Point defects in crystals that contain cadmium: maximum shift of a host atom, defect formation energy and gap between filled and empty levels

Below are the maximum shift of a host atom, defect formation energy and gap between filled and empty levels of 18 point defects in crystals that contain cadmium, as calculated using PBEsol in VASP.

| crystal | crystal structure | defect | max. shift of a host atom (Å) | defect formation energy (eV) | gap between filled and empty levels (eV) |
|---|---|---|---|---|---|
| Lu4CdNi | F-43m | Cd vacancy, cell of 23 atoms | 0.04 | 2.0 | 0.00 |
| Mg3CdTeS3 | P3m1 | Cd-on-Mg antisite (next to 1 S and 3 Te), cell of 32 atoms | 0.06 | 1.1 | 0.75 |
| CdSnAs2 | I-42d | As-on-Sn antisite, cell of 32 atoms | 0.09 | 1.1 | 0.00 |
| Cd6TeSe3S2 | Pm | S-on-Se antisite (site 3 of 3), cell of 24 atoms | 0.10 | −0.1 | 0.29 |
| CdSb2O6 | P-31m | O vacancy, cell of 26 atoms | 0.10 | 3.5 | 1.33 |
| Cd2SeS | P3m1 | S-on-Se antisite (site 2 of 2), cell of 32 atoms | 0.12 | −0.1 | 0.65 |
| MgAl4CdO8 | F-43m | O vacancy (next to 3 Al and 1 Mg), cell of 27 atoms | 0.13 | 6.8 | 1.82 |
| ZnCd3Se4 | P-43m | Cd-on-Zn antisite, cell of 32 atoms | 0.16 | 0.2 | 0.61 |
| ZnCdO2 | P3m1 | Cd-on-Zn antisite (site 2 of 2), cell of 32 atoms | 0.17 | 0.9 | 0.00 |
| MgZnCd2O4 | R3m | Cd-on-Zn antisite, cell of 32 atoms | 0.24 | 0.9 | 0.20 |
| Mg3CdF8 | P2/m | Mg vacancy (site 2 of 2), cell of 23 atoms | 0.36 | 12.9 | 0.00 |
| Mg3Zn3CdHg5S12 | P31m | S vacancy (site 4 of 6), cell of 23 atoms | 0.59 | 1.7 | 1.15 |
| CdZnS2 | P-4m2 | O interstitial, cell of 33 atoms | 0.59 | −0.1 | 1.25 |
| ZnCd2SeS2 | P3m1 | Se vacancy (site 2 of 2), cell of 35 atoms | 0.60 | 2.0 | 0.99 |
| Zn2CdSeS2 | P3m1 | O interstitial, cell of 25 atoms | 0.62 | −0.3 | 0.75 |
| MgZn3CdSe5 | Imm2 | Se vacancy (site 5 of 5), cell of 29 atoms | 0.79 | 3.3 | 1.38 |
| HgCdTe2 | P3m1 | Te vacancy (next to 1 Cd and 3 Hg), cell of 35 atoms | 0.85 | 2.1 | 0.29 |
| Cd3HgSeS3 | P3m1 | Cd interstitial, cell of 33 atoms | 2.71 | 0.9 | 0.00 |

The gap between filled and empty levels and the maximum shift of a host atom do not appear to be related in any consistent way here. The Cd interstitial in Cd3HgSeS3 shows the largest maximum shift of a host atom in the table, at 2.71 Å, whilst the Cd vacancy in Lu4CdNi shows the smallest, at 0.04 Å. Splitting the table, the 3 crystals that contain mercury give a mean maximum shift of a host atom of 1.38 Å and the others 0.28 Å. Only neutral defects are considered. Their energies assume exchange of atoms with the pure elements.